## Elastic constant C11, lattice parameter a and shear modulus of crystals of space group Pm-3m that contain carbon

Calculated values of the elastic constant C11, lattice parameter a and shear modulus follow for 12 crystals of space group Pm-3m that contain carbon. The method is PET-OMAD-S, and the program is UPET.

<table>
<tr><th>crystal</th><th>C11 (GPa)</th><th>a (Å)</th><th>shear modulus (GPa)</th></tr>
<tr><td>YRh3C</td><td>324.12</td><td>4.1188</td><td>79.8</td></tr>
<tr><td>NbV3C4</td><td>596.07</td><td>4.2209</td><td>172.2</td></tr>
<tr><td>HfV3C4</td><td>571.87</td><td>4.2651</td><td>167.6</td></tr>
<tr><td>Ta3InC</td><td>329.08</td><td>4.2922</td><td>57.5</td></tr>
<tr><td>Nb4C3N</td><td>569.44</td><td>4.4333</td><td>139.8</td></tr>
<tr><td>Sc3SnC</td><td>231.66</td><td>4.4792</td><td>82.9</td></tr>
<tr><td>Sc3InC</td><td>212.16</td><td>4.5023</td><td>80.3</td></tr>
<tr><td>Sc3PbC</td><td>219.72</td><td>4.5053</td><td>78.7</td></tr>
<tr><td>Zr4C3N</td><td>490.47</td><td>4.6372</td><td>153.7</td></tr>
<tr><td>Y3SnC</td><td>190.01</td><td>4.8317</td><td>66.0</td></tr>
<tr><td>Y3PbC</td><td>180.13</td><td>4.8567</td><td>63.2</td></tr>
<tr><td>Y3TlC</td><td>169.36</td><td>4.8603</td><td>63.6</td></tr>
</table>

The elastic constant C11 tends to fall as the lattice parameter a rises. Compare Nb4C3N with YRh3C: the lattice parameter a is 4.4333 Å and 4.1188 Å, so Nb4C3N has the larger lattice parameter a. The elastic constant C11 of Nb4C3N (569.44 GPa) is nevertheless higher than that of YRh3C (324.12 GPa). The lattice parameter a is almost equal for HfV3C4 and Ta3InC, at 4.2651 Å and 4.2922 Å. Their elastic constant C11 differs clearly: 571.87 GPa against 329.08 GPa.